A table of films that contain hydrogen and their ionisation energy, surface energy, electron affinity and band gap

Here are 10 films that contain hydrogen with their ionisation energy, surface energy, electron affinity and band gap. None of these numbers were measured. They come from PBEsol calculations run in the unnamed code.

| crystal | crystal structure | film | ionisation energy (eV) | surface energy (J/m²) | electron affinity (eV) | band gap (eV) |
|---|---|---|---|---|---|---|
| SrCdSnH2(11-20) | P3m1 | 11.9 Å | 4.27 | 0.61 | 3.9 | 0.3 |
| ScZn2Te3H(11-20) | P-6m2 | 7.8 Å | 5.24 | 0.21 | 4.6 | 0.7 |
| LaH3(110) | Fm-3m | 5.8 Å | 2.54 | 0.97 | 1.6 | 0.9 |
| CaPbH4(100) | Pmn2_1 | 7.2 Å | 4.21 | 0.37 | 3.2 | 1.0 |
| Li4HN(110) | I4_1/a | 3.4 Å | 2.74 | 0.79 | 1.5 | 1.3 |
| Cs2PtH3F3(110) | Fmm2 | 9.3 Å | 5.49 | 0.15 | 3.0 | 2.5 |
| NaHO(010) | P2_1/m | 10.1 Å | 4.10 | 0.41 | 1.4 | 2.7 |
| LiH(110) | rock salt | 9.8 Å | 4.14 | 0.81 | 1.4 | 2.7 |
| HC2N3(110) | Cmc2_1 | 11.6 Å | 6.60 | 0.40 | 3.6 | 3.0 |
| Li2HCl(11-20) | R-3m | 5.0 Å | 5.02 | 0.42 | 1.8 | 3.3 |

The 3 crystals that contain lithium have a mean electron affinity of 1.6 eV. The others average 3.0 eV. Crystals with a larger electron affinity mostly have a higher ionisation energy as well. The rule is not strict, though. Not every crystal fits. SrCdSnH2(11-20) has a larger electron affinity than Cs2PtH3F3(110), 3.9 eV against 3.0 eV. Yet its ionisation energy is lower, 4.27 eV against 5.49 eV.